This table brings together the net spin moment per atom and degree of spin polarisation near the Fermi level of 13 crystals that contain ruthenium. The numbers come from calculations with LAK in VASP. We took structures that had already been relaxed with PBE. Mean atomic masses are included for reference. They come from the formulas, not from the calculations.

```
crystal	structure	mean atomic mass (u)	net moment per atom (μB)	degree of spin polarisation (%)
FeRu	Cmmm	78	2.162	19
Co3NiRu4	P4/mmm	80	1.792	42
CoRu2	CdI2 type	87	1.061	11
AlNi6Ru	P4/mmm	60	0.762	43
NiRu	P3m1	80	0.723	31
GaRu3	P6_3/mmc	93	0.709	24
NaLaRu2O6	I-42m	46	0.400	98
PrRu3C2	P6/mmm	78	0.324	77
Sr2TiRuO6	I4/m	42	0.200	100
HfRuPb2O6	C2/m	79	0.200	100
Al2RuBiO6	R3	46	0.100	100
Y2AlRuO6	Fm-3m	40	0.100	100
TaRuGePbO6	F-43m	66	0.100	98
```

There is a general tendency for a larger net spin moment per atom to come with a lower degree of spin polarisation near the Fermi level, with some exceptions. Not every crystal fits, though. Sr2TiRuO6 has a net spin moment per atom of 0.200 μB against 0.100 μB for TaRuGePbO6, but its degree of spin polarisation near the Fermi level, at 100 %, is higher than the 98 % of TaRuGePbO6. Splitting the table helps here: crystals that contain oxygen (6 of them) average 99 % in degree of spin polarisation near the Fermi level, the remaining ones 35 %.